Crystals of the NiAs type: minimum optical phonon frequency, density and lattice parameter c

We calculated minimum optical phonon frequency, density and lattice parameter c for 6 crystals of the NiAs type with AM05. SIESTA was used for all runs. The results are listed below.

```
crystal  min. optical phonon at Γ (cm⁻¹)  density (g/cm³)  c (Å)
NiP                                111.7              6.2  4.818
NiAs                               123.5              7.9  4.957
PbTe                                27.5              8.0  7.935
NiSb                               137.6              8.8  5.074
NiBi                                95.4             11.6  5.144
CoBi                               111.2             12.2  5.235
```

The highest density is found for CoBi, with 12.2 g/cm³. The lowest is found for NiP, with 6.2 g/cm³. In most cases, the crystal with the higher density also has the larger lattice parameter c.

An exception: NiBi has a higher density than PbTe (11.6 g/cm³ against 8.0 g/cm³), yet its lattice parameter c of 5.144 Å is smaller than the 7.935 Å of PbTe. The density is 7.9 g/cm³ for NiAs and 8.0 g/cm³ for PbTe, almost equal. The lattice parameter c, however, is 4.957 Å and 7.935 Å. Down the group, with only one element changed, the density rises steadily: NiP 6.2 g/cm³, NiAs 7.9 g/cm³, NiSb 8.8 g/cm³, NiBi 11.6 g/cm³.